Below are 10 nickel-doped crystals. For each one the table gives the change in volume per atom, gap between filled and empty levels and distance to the site's neighbours, as calculated with HSE06 in the unnamed code.

| crystal | crystal structure | defect | change in volume (%) | gap between filled and empty levels (eV) | mean distance to neighbours (Å) |
|---|---|---|---|---|---|
| Ge | P6_3/mmc | Ni-doped, cell of 48 atoms | -0.8 | 0.00 | 2.3123 |
| BaSi2 | Pnma | Ni-doped, cell of 24 atoms | -1.2 | 0.00 | 2.3869 |
| La3Au3Bi4 | I-43d | Ni-doped, cell of 40 atoms | -0.9 | 0.00 | 2.9133 |
| Si | Cmcm | Ni-doped, cell of 36 atoms | -1.0 | 0.41 | 2.2752 |
| CuInS2 | I-42d | Ni-doped, cell of 40 atoms | -2.0 | 0.56 | 2.2640 |
| CdSiP2 | I-42d | Ni-doped, cell of 40 atoms | -2.2 | 1.12 | 2.2955 |
| GaN | zinc blende | Ni-doped, cell of 32 atoms | -0.2 | 2.35 | 1.9371 |
| CuPN2 | I-42d | Ni-doped, cell of 64 atoms | -0.1 | 2.83 | 2.0979 |
| SiN2 | Pa-3 | Ni-doped, cell of 48 atoms | 0.2 | 3.07 | 1.9117 |
| Li2O | Pnma | Ni-doped, cell of 48 atoms | 1.1 | 4.24 | 2.1694 |

- The 3 crystals that contain nitrogen have a mean gap between filled and empty levels of 2.75 eV. The rest average 0.90 eV.
- There is a general tendency for the distance to the site's neighbours to be smaller in crystals whose gap between filled and empty levels is larger.
- Counterexample: Ni-doped Li2O, gap between filled and empty levels 4.24 eV, distance to the site's neighbours 2.1694 Å, against Ni-doped GaN, gap between filled and empty levels 2.35 eV, distance to the site's neighbours 1.9371 Å. The gap between filled and empty levels is larger for Ni-doped Li2O, the distance to the site's neighbours larger.